Calculated band gaps of crystals that contain mercury

For this report I calculated the band gaps of 9 crystals that contain mercury, using HSE06 in VASP, and the results are gathered in the table below. All structures had first been relaxed with r2SCAN, and these relaxed structures were then used for the calculations. It should be said that the mean atomic mass is taken from the formula and is not an output of the calculations.

| crystal | structure | mean atomic mass (u) | band gap (eV) |
|---|---|---|---|
| Zn3HgSeS3 | P3m1 | 71 | 1.890 |
| CdHgO2 | R-3m | 86 | 1.802 |
| ZnHg3S4 | P-43m | 99 | 1.033 |
| Ba2HgH6 | I4/mmm | 53 | 1.030 |
| Ag2HgGeTe3Se | Cm | 119 | 0.430 |
| Cu4Hg2GePbSe2S6 | Cm | 80 | 0.301 |
| HgSe | rock salt | 140 | 0.000 |
| HgPbSeS | P4/mmm | 130 | 0.000 |
| Cu2HgGeTe4 | Ama2 | 114 | 0.000 |

- In most cases a larger band gap goes with a lower mean atomic mass.
- CdHgO2 goes against this. Its band gap is larger than that of Ba2HgH6 (1.802 eV against 1.030 eV), yet its mean atomic mass is higher (86 u against 53 u).
- Taking the 3 crystals that contain germanium on their own gives a mean band gap of 0.244 eV, while the rest of the table averages 0.959 eV.